Using the unnamed code at the PBE level, we calculated the maximum gap near the Fermi level and maximum shift of a host atom of 9 point defects in crystals that contain phosphorus. The values are listed below.

| crystal | crystal structure | defect | max. gap near the Fermi level (eV) | max. shift of a host atom (Å) |
|---|---|---|---|---|
| AlInP2 | P-4m2 | Cu interstitial, cell of 33 atoms | 1.13 | 0.1 |
| SnPS3 | Pc | S vacancy (site 1 of 6), cell of 39 atoms | 2.00 | 1.1 |
| Ga2In3As2P3 | Cm | P-on-As antisite (site 1 of 2), cell of 30 atoms | 0.21 | 0.1 |
| Ca2Be4As3P | Cm | P-on-As antisite (site 3 of 3), cell of 50 atoms | 0.65 | 0.1 |
| InTlP2S7 | C2 | In interstitial, cell of 34 atoms | 1.32 | 0.3 |
| BaSnP2O8 | C2/m | O interstitial, cell of 37 atoms | 3.71 | 1.0 |
| BP | zinc blende | B vacancy, cell of 53 atoms | 0.57 | 0.0 |
| In4AsPO10 | P1 | O vacancy (site 6 of 10), cell of 31 atoms | 1.62 | 0.5 |
| Al3GaIn2P6 | Cm | P vacancy (site 4 of 4), cell of 35 atoms | 0.92 | 0.5 |

There is a general tendency for the maximum shift of a host atom to rise with the maximum gap near the Fermi level: a larger maximum gap near the Fermi level mostly goes with a larger maximum shift of a host atom. The In interstitial in InTlP2S7 and the P vacancy in Al3GaIn2P6 go against this tendency. The maximum gap near the Fermi level is larger for the In interstitial in InTlP2S7 (1.32 eV) than for the P vacancy in Al3GaIn2P6 (0.92 eV), whereas the maximum shift of a host atom of the In interstitial in InTlP2S7, 0.3 Å, is smaller than that of the P vacancy in Al3GaIn2P6, 0.5 Å. The largest maximum gap near the Fermi level here is that of the O interstitial in BaSnP2O8, 3.71 eV, and the smallest is found for the P-on-As antisite in Ga2In3As2P3, 0.21 eV.